This table contains 19 point defects in crystals that contain nickel. Their density of states near the Fermi level and maximum atomic spin moment were not taken from experiment but calculated with PBE in VASP.

| crystal | crystal structure | defect | DOS within 0.4 eV of the Fermi level (states/eV per atom) | max. spin moment of an atom (μB) |
|---|---|---|---|---|
| YNi5 | P6/mmm | Y-on-Ni antisite (6-fold site), cell of 36 atoms | 1.034 | 0.27 |
| Al4Co3Ni | Im-3m | B-doped, cell of 32 atoms | 0.516 | 0.31 |
| Co2Ni3PtSi6 | Pm | Co-on-Si antisite (site 2 of 6), cell of 24 atoms | 0.521 | 0.61 |
| Ni | fcc | Cu-doped, cell of 27 atoms | 1.520 | 0.66 |
| Ni3Pt | Cu3Au type | 25% Ag | 1.470 | 0.69 |
| NaNiO2 | C2/m | 25% N | 0.258 | 0.75 |
| NiPt3 | Cu3Au type | Ni-on-Pt antisite, cell of 32 atoms | 1.504 | 0.86 |
| Al7Ni6Ru | P4/mmm | 8.33% Fe | 0.476 | 0.95 |
| CoNiCu2 | Cm | 16.7% Pt | 1.002 | 1.71 |
| Co3Ni2Pt3 | R3m | 16.7% Cu | 1.227 | 1.95 |
| Fe2Ni3 | R-3m | 16.7% Mn | 1.308 | 2.56 |
| Mn3Ni3AsP2 | P-6 | Cu-doped, cell of 27 atoms | 0.700 | 2.59 |
| Fe6Co5Ni | Pmmm | 20% Zn | 0.942 | 2.76 |
| FeNi4Ir2Ge | Pmmm | 12.5% Cu, −0.5% biaxial strain in the (100) plane | 0.900 | 2.87 |
| NiRu3 | P-6m2 | Mn-doped, +1% biaxial strain in the (0001) plane, cell of 36 atoms | 1.064 | 2.88 |
| FeNiPt2 | P4/mmm | 25% Al | 0.990 | 2.97 |
| Fe2Ni3Pt3 | P4mm | 8.33% Cu | 0.973 | 3.10 |
| FeNi6 | R-3m | 4.17% Mn | 1.352 | 3.17 |
| NiO | I4/mmm | 6.25% Fe, +2.4% biaxial strain in the (001) plane | 0.624 | 3.82 |

Within this set of crystals, the maximum atomic spin moment cannot be inferred from the density of states near the Fermi level, since no clear connection between the two is present. Among the listed crystals, the maximum atomic spin moment of NiO with 6.25% Fe is largest and that of the Y-on-Ni antisite in YNi5 is smallest, with 3.82 μB and 0.27 μB respectively. Averaged over the 6 crystals that contain iron, the maximum atomic spin moment is 2.91 μB. For the other crystals the average is 1.39 μB.